Here we compare 9 crystals of the Cu3Au type in terms of their lattice parameter a, formation energy and density. The values were computed with PBE, using VASP 6.6.1. It should be kept in mind that the mean atomic mass follows from the formula alone and is not a computed result.

```
crystal   a (Å)  formation energy (eV/atom)  mean atomic mass (u)  density (g/cm³)
NbAg3    4.1817                        0.58                104.13              9.5
FeAg3    4.0646                        0.37                 94.86              9.4
CoAg3    4.0402                        0.35                 95.64              9.6
KAg3     4.5302                        0.27                 90.68              6.5
CoRu3    3.7319                        0.15                 90.54             11.6
Ga3Pb    4.5020                        0.08                104.09              7.6
CaAg3    4.4001                       −0.15                 90.92              7.1
CaSn3    4.7774                       −0.39                 99.05              6.0
YSn3     4.7242                       −0.43                111.26              7.0
```

The density spans a range from 6.0 g/cm³ for CaSn3 to 11.6 g/cm³ for CoRu3. As a rule, crystals with a larger lattice parameter a tend to have a lower density, though the tendency is not strict. One exception is NbAg3: its lattice parameter a of 4.1817 Å is larger than that of FeAg3 (4.0646 Å), but its density, 9.5 g/cm³, is higher than the 9.4 g/cm³ of FeAg3.